# Worked example: maximum shift of a host atom, outward shift of the neighbours and density of states near the Fermi level of point defects in crystals that contain hafnium

The table below lists the maximum shift of a host atom, outward shift of the neighbours and density of states near the Fermi level of 14 point defects in crystals that contain hafnium, all calculated with PBEsol in Quantum ESPRESSO.

\begin{tabular}{lrrrrr}
\hline
crystal & crystal structure & defect & max. shift of a host atom (Å) & mean outward shift of neighbours (Å) & DOS within 0.4 eV of the Fermi level (states/eV per atom) \\
\hline
HfCo2 & cubic Laves & Hf vacancy, cell of 23 atoms & 0.443 & -0.043 & 1.242 \\
ZrHf9 & P-6m2 & Zr vacancy, cell of 39 atoms & 0.126 & -0.031 & 0.929 \\
HfAu2 & I4/mmm & Au vacancy, cell of 26 atoms & 0.114 & -0.044 & 0.466 \\
HfSi & Pnma & Si vacancy, cell of 31 atoms & 0.109 & -0.028 & 0.405 \\
HfTiCN & R3m & Hf vacancy, cell of 27 atoms & 0.100 & 0.081 & 0.196 \\
Hf4N3 & R3m & Hf vacancy (site 1 of 4), cell of 27 atoms & 0.098 & 0.092 & 0.389 \\
Hf3InN4 & Pm-3m & In vacancy, cell of 31 atoms & 0.080 & 0.035 & 0.195 \\
Hf2Cu & I4/mmm & Hf-on-Cu antisite, cell of 27 atoms & 0.078 & 0.025 & 0.800 \\
ZrHfC2 & R-3m & C vacancy (next to 6 Zr), cell of 31 atoms & 0.070 & 0.069 & 0.204 \\
Zr2HfCN2 & P3m1 & N vacancy (next to 6 Zr), cell of 23 atoms & 0.059 & 0.055 & 0.285 \\
Hf4CN3 & Cmmm & C vacancy, cell of 31 atoms & 0.057 & 0.053 & 0.291 \\
HfNbCN & R3m & C-on-N antisite, cell of 28 atoms & 0.039 & -0.025 & 0.303 \\
Hf3TiC2N2 & R3m & N-on-C antisite (next to 3 Hf and 3 Ti), cell of 32 atoms & 0.025 & 0.010 & 0.270 \\
Hf4CN2 & Cmme & C-on-N antisite (site 2 of 2), cell of 28 atoms & 0.014 & -0.001 & 0.463 \\
\hline
\end{tabular}

Of all the crystals listed, the Hf vacancy in HfCo2 has the highest density of states near the Fermi level, 1.242 states/eV per atom, while the In vacancy in Hf3InN4 has the lowest, 0.195 states/eV per atom. Here the two properties run against each other: where the outward shift of the neighbours is larger, the density of states near the Fermi level is usually lower. An exception appears with the Hf vacancy in Hf4N3 and the In vacancy in Hf3InN4. Although the Hf vacancy in Hf4N3 has the larger outward shift of the neighbours (0.092 Å against 0.035 Å), its density of states near the Fermi level of 0.389 states/eV per atom is higher than the 0.195 states/eV per atom of the In vacancy in Hf3InN4. A further exception is found with the Hf-on-Cu antisite in Hf2Cu and the Si vacancy in HfSi. Of the two, the Hf-on-Cu antisite in Hf2Cu has the larger outward shift of the neighbours, 0.025 Å compared with −0.028 Å for the Si vacancy in HfSi, but its density of states near the Fermi level is higher, at 0.800 states/eV per atom against 0.405 states/eV per atom. Among the crystals, 8 contain nitrogen. Their density of states near the Fermi level averages 0.299 states/eV per atom, and that of the other crystals averages 0.674 states/eV per atom.